**Computed volume per atom and density of states near the Fermi level, crystals of two elements**

I used Quantum ESPRESSO 7.5 with revPBE to calculate the volume per atom and density of states near the Fermi level of the 14 crystals of two elements in this table. The mean atomic mass needs no calculation beyond the formula itself.

```json
[
  {"crystal": "Fe3Pt", "structure": "Cu3Au type", "volume per atom (Å³)": 13.3, "mean atomic mass (u)": 91, "DOS within 0.2 eV of the Fermi level (states/eV per atom)": 1.109},
  {"crystal": "FePd3", "structure": "Cu3Au type", "volume per atom (Å³)": 15.0, "mean atomic mass (u)": 94, "DOS within 0.2 eV of the Fermi level (states/eV per atom)": 0.791},
  {"crystal": "AlPt3", "structure": "Cu3Au type", "volume per atom (Å³)": 15.2, "mean atomic mass (u)": 153, "DOS within 0.2 eV of the Fermi level (states/eV per atom)": 0.710},
  {"crystal": "Nb3Os", "structure": "Pm-3n", "volume per atom (Å³)": 17.3, "mean atomic mass (u)": 117, "DOS within 0.2 eV of the Fermi level (states/eV per atom)": 0.671},
  {"crystal": "Nb3Ir", "structure": "Pm-3n", "volume per atom (Å³)": 17.4, "mean atomic mass (u)": 118, "DOS within 0.2 eV of the Fermi level (states/eV per atom)": 0.660},
  {"crystal": "AlMo", "structure": "R-3m", "volume per atom (Å³)": 15.8, "mean atomic mass (u)": 61, "DOS within 0.2 eV of the Fermi level (states/eV per atom)": 0.650},
  {"crystal": "NiAs", "structure": "NiAs type", "volume per atom (Å³)": 14.9, "mean atomic mass (u)": 67, "DOS within 0.2 eV of the Fermi level (states/eV per atom)": 0.621},
  {"crystal": "In2Tl", "structure": "P6/mmm", "volume per atom (Å³)": 30.0, "mean atomic mass (u)": 145, "DOS within 0.2 eV of the Fermi level (states/eV per atom)": 0.511},
  {"crystal": "NbN", "structure": "rock salt", "volume per atom (Å³)": 10.9, "mean atomic mass (u)": 53, "DOS within 0.2 eV of the Fermi level (states/eV per atom)": 0.508},
  {"crystal": "BeNi", "structure": "CsCl type", "volume per atom (Å³)": 9.1, "mean atomic mass (u)": 34, "DOS within 0.2 eV of the Fermi level (states/eV per atom)": 0.507},
  {"crystal": "Cu3Pt", "structure": "Cu3Au type", "volume per atom (Å³)": 13.2, "mean atomic mass (u)": 96, "DOS within 0.2 eV of the Fermi level (states/eV per atom)": 0.446},
  {"crystal": "NbC", "structure": "rock salt", "volume per atom (Å³)": 11.4, "mean atomic mass (u)": 52, "DOS within 0.2 eV of the Fermi level (states/eV per atom)": 0.375},
  {"crystal": "AlCu", "structure": "R-3m", "volume per atom (Å³)": 14.0, "mean atomic mass (u)": 45, "DOS within 0.2 eV of the Fermi level (states/eV per atom)": 0.352},
  {"crystal": "HfN", "structure": "rock salt", "volume per atom (Å³)": 11.8, "mean atomic mass (u)": 96, "DOS within 0.2 eV of the Fermi level (states/eV per atom)": 0.316}
]
```

Sorting by volume per atom roughly sorts by mean atomic mass too, since larger volumes per atom tend to come with higher mean atomic masses. I note AlMo against Cu3Pt as an exception: the volume per atom is 15.8 Å³ vs. 13.2 Å³, so the volume per atom of AlMo is larger, while its mean atomic mass, 61 u, is lower than the 96 u I get for Cu3Pt. The volume per atom ranges from 9.1 Å³ for BeNi to 30.0 Å³ for In2Tl.